Listed below are the band gaps of 19 crystals of space group Imm2, as calculated with rSCAN in GPAW. The structures used here come from an earlier relaxation with r2SCAN. Unlike the other columns, the mean atomic mass is simply worked out from the formula.

| crystal | mean atomic mass (u) | band gap (eV) |
|---|---|---|
| Si2GeSnO8 | 31 | 3.43 |
| YSc2AlInN5 | 39 | 1.20 |
| YScGaN3 | 41 | 1.33 |
| Al5As3P2 | 42 | 1.67 |
| HfTi2SnO8 | 43 | 2.32 |
| Al2GaAsP2 | 43 | 1.78 |
| HfTiSn2O8 | 49 | 2.46 |
| Al2InAsP2 | 51 | 1.53 |
| Al2InSbP2 | 59 | 0.56 |
| HfTa2NbO8 | 63 | 0.00 |
| Ga5As3P2 | 64 | 1.44 |
| GaIn2P3 | 65 | 1.25 |
| AlGa4As5 | 68 | 1.26 |
| In3AsPN | 77 | 0.00 |
| In5As3P2 | 86 | 0.35 |
| GaIn2As3 | 87 | 0.20 |
| AlGa4Sb5 | 91 | 0.68 |
| CsRbPdIBr5 | 95 | 0.44 |
| Cu2GeTe3 | 97 | 0.00 |

The band gap and the mean atomic mass tend to move in opposite directions: where the band gap is larger, the mean atomic mass is usually lower. AlGa4Sb5 and HfTa2NbO8 go against this tendency. With a band gap of 0.68 eV, AlGa4Sb5 is above HfTa2NbO8 (0.00 eV), while the mean atomic mass of AlGa4Sb5, 91 u, is higher than that of HfTa2NbO8, 63 u. The series Al5As3P2 1.67 eV, Ga5As3P2 1.44 eV, In5As3P2 0.35 eV shows a steady drop in the band gap as the element moves down the group.